This table lists 18 sheets that contain sulfur together with their electron affinity and ionisation energy, each computed with r2SCAN+rVV10 as implemented in VASP 6.6.1. All structures had been optimised with PBE+D3(BJ) before the present calculations.

| crystal | form | electron affinity (eV) | ionisation energy (eV) |
|---|---|---|---|
| Bi4Te3S3 | 2 layers | 5.00 | 5.284 |
| PtS2 | 4 layers | 5.00 | 5.520 |
| HfTiSe3S | single layer | 5.46 | 5.544 |
| WMoS4 | 2 layers | 4.20 | 5.560 |
| WSeS | single layer | 3.74 | 5.563 |
| Bi2Te2S | single layer | 4.39 | 5.635 |
| HfTiSe2S2 | 2 layers | 5.56 | 5.678 |
| MoS2 | parallel, S over S | 4.23 | 5.899 |
| TaReS4 | single layer | 4.46 | 5.900 |
| GeS2 | 4 layers | 4.40 | 5.912 |
| GaS | 4 layers | 3.91 | 5.915 |
| Al2SeS | 3 layers | 4.12 | 5.936 |
| MnS2 | single layer | 5.30 | 6.093 |
| ZnPS3 | 2 layers | 3.63 | 6.304 |
| SnSeS | single layer | 5.22 | 6.447 |
| TiSeS | single layer | 5.73 | 6.485 |
| InS | parallel, S over S | 4.50 | 6.485 |
| ZrSnS4 | 2 layers | 6.40 | 6.891 |

The ionisation energy is highest for ZrSnS4, at 6.891 eV, and lowest for Bi4Te3S3, at 5.284 eV. The data provide no clear evidence of a correlation between the electron affinity and the ionisation energy.